Table of electron affinity, band gap and ionisation energy for films with (010) faces

The table below lists the electron affinity, band gap and ionisation energy of 7 films with (010) faces, all calculated with HSE06@PBE in GPAW. Before these calculations, all structures were relaxed with PBEsol.

| crystal | crystal structure | film | electron affinity (eV) | band gap (eV) | ionisation energy (eV) |
|---|---|---|---|---|---|
| Pb5SeS4(010) | Immm | 8.9 Å | 3.3 | 1.3 | 4.7 |
| Cd3Se2S(010) | Imm2 | 19.1 Å | 4.5 | 1.9 | 6.3 |
| SnSiO4(010) | Cmmm | 16.1 Å | 5.2 | 3.2 | 8.4 |
| MgZn3O4(010) | Cm | 8.1 Å | 3.9 | 3.5 | 7.3 |
| ZnBeTeS(010) | Cm | 3.9 Å | 2.5 | 3.9 | 6.4 |
| GeTe2O6(010) | P2_1/c | 13.8 Å | 3.8 | 4.0 | 7.8 |
| HfSnO4(010) | P2_1/c | 9.6 Å | 5.0 | 4.1 | 9.1 |

HfSnO4(010) shows the highest ionisation energy in this set, 9.1 eV, and Pb5SeS4(010) the lowest, 4.7 eV. As a rule of thumb for this table, a larger band gap goes along with a higher ionisation energy, though not in every case. The tendency does not hold for ZnBeTeS(010) and SnSiO4(010). Although the band gap of ZnBeTeS(010) is larger (3.9 eV against 3.2 eV), its ionisation energy is lower than that of SnSiO4(010) (6.4 eV against 8.4 eV). Taken as a group, the 3 crystals that contain sulfur have a mean ionisation energy of 5.8 eV, the others one of 8.2 eV.